Computed mean nearest-neighbour distance and surface energy of films with (100) faces

The table lists the mean nearest-neighbour distance and surface energy of 13 films with (100) faces, which we calculate with PET-OMat-S+D3(BJ) in UPET.

| crystal | crystal structure | film | mean nearest-neighbour distance (Å) | surface energy (J/m²) |
|---|---|---|---|---|
| HgCdTe2(100) | Pmn2_1 | 9.2 Å | 2.80 | 0.27 |
| ZnHg2TeS2(100) | Imm2 | 8.6 Å | 2.42 | 0.36 |
| Zn2SeS(100) | Pmn2_1 | 3.9 Å | 2.30 | 0.48 |
| MgCd2Se3(100) | I-4m2 | 6.4 Å | 2.58 | 0.54 |
| Ag2S(100) | Cmcm | 4.6 Å | 2.40 | 0.56 |
| Ga2O3(100) | C2/m | 12.1 Å | 1.88 | 0.73 |
| Ga3SbAsP(100) | Imm2 | 8.1 Å | 2.44 | 0.75 |
| LaZnSbO(100) | P4/nmm | 6.3 Å | 2.46 | 0.94 |
| Al5P4N(100) | Imm2 | 7.5 Å | 2.14 | 1.07 |
| Sr2TiSnO6(100) | I4/m | 5.6 Å | 2.02 | 1.13 |
| SnO2(100) | rutile | 4.8 Å | 2.03 | 1.39 |
| B3PN2(100) | Imm2 | 6.9 Å | 1.60 | 1.61 |
| LaAlO3(100) | I4/mcm | 8.1 Å | 1.97 | 1.63 |

Crystals with a higher surface energy mostly have a smaller mean nearest-neighbour distance. A comparison of LaZnSbO(100) and Zn2SeS(100) runs against this tendency. LaZnSbO(100) has the higher surface energy of the two (0.94 J/m² against 0.48 J/m²), while its mean nearest-neighbour distance (2.46 Å) is larger than that of Zn2SeS(100) (2.30 Å). The largest value of the mean nearest-neighbour distance belongs to HgCdTe2(100) (2.80 Å) and the smallest to B3PN2(100) (1.60 Å).